Summary of calculated net spin moment per atom, density of states near the Fermi level and density in crystals that contain manganese

For 10 crystals that contain manganese, the table gives the net spin moment per atom, density of states near the Fermi level and density. These are calculated values, obtained with PBE in Quantum ESPRESSO 7.5. Only the mean atomic mass is not a calculated result. It is obtained from the chemical formula.

```json
[
  {"crystal": "Mn2CoPd (P-6m2)", "net moment per atom (μB)": 2.32, "mean atomic mass (u)": 68.8, "DOS within 0.2 eV of the Fermi level (states/eV per atom)": 0.6, "density (g/cm³)": 8.216},
  {"crystal": "Cs2MnTlF6 (Fm-3m)", "net moment per atom (μB)": 0.40, "mean atomic mass (u)": 63.9, "DOS within 0.2 eV of the Fermi level (states/eV per atom)": 0.4, "density (g/cm³)": 5.230},
  {"crystal": "MnFeSb2O6 (R3)", "net moment per atom (μB)": 0.76, "mean atomic mass (u)": 45.0, "DOS within 0.2 eV of the Fermi level (states/eV per atom)": 0.4, "density (g/cm³)": 5.715},
  {"crystal": "MnNi2 (I4/mmm)", "net moment per atom (μB)": 1.53, "mean atomic mass (u)": 57.4, "DOS within 0.2 eV of the Fermi level (states/eV per atom)": 1.0, "density (g/cm³)": 8.109},
  {"crystal": "MnAl (P4/mmm)", "net moment per atom (μB)": 1.18, "mean atomic mass (u)": 41.0, "DOS within 0.2 eV of the Fermi level (states/eV per atom)": 0.5, "density (g/cm³)": 5.124},
  {"crystal": "LaMnO3 (cubic perovskite)", "net moment per atom (μB)": 0.73, "mean atomic mass (u)": 48.4, "DOS within 0.2 eV of the Fermi level (states/eV per atom)": 0.2, "density (g/cm³)": 6.757},
  {"crystal": "Mn4PdPt (R-3m)", "net moment per atom (μB)": 2.84, "mean atomic mass (u)": 86.9, "DOS within 0.2 eV of the Fermi level (states/eV per atom)": 0.8, "density (g/cm³)": 8.488},
  {"crystal": "Mn2Co2N (Cmmm)", "net moment per atom (μB)": 1.44, "mean atomic mass (u)": 48.3, "DOS within 0.2 eV of the Fermi level (states/eV per atom)": 0.7, "density (g/cm³)": 7.737},
  {"crystal": "Mn6GaBi (P-6m2)", "net moment per atom (μB)": 1.37, "mean atomic mass (u)": 76.0, "DOS within 0.2 eV of the Fermi level (states/eV per atom)": 0.9, "density (g/cm³)": 9.299},
  {"crystal": "MnCrSi2 (P2_1)", "net moment per atom (μB)": 0.53, "mean atomic mass (u)": 40.8, "DOS within 0.2 eV of the Fermi level (states/eV per atom)": 0.8, "density (g/cm³)": 5.680}
]
```

If you sort the crystals by density, the net spin moment per atom mostly increases along with it, though a few crystals break the pattern. The trend does not hold for LaMnO3 and MnAl. With 6.757 g/cm³ against 5.124 g/cm³, LaMnO3 has the higher density, and still its net spin moment per atom, at 0.73 μB, is smaller than that of MnAl, at 1.18 μB. Mn6GaBi and Mn2CoPd also go against the tendency. The density of Mn6GaBi is higher (9.299 g/cm³ against 8.216 g/cm³), but its net spin moment per atom (1.37 μB) is smaller than that of Mn2CoPd (2.32 μB). The net spin moment per atom spans from 0.40 μB for Cs2MnTlF6 to 2.84 μB for Mn4PdPt.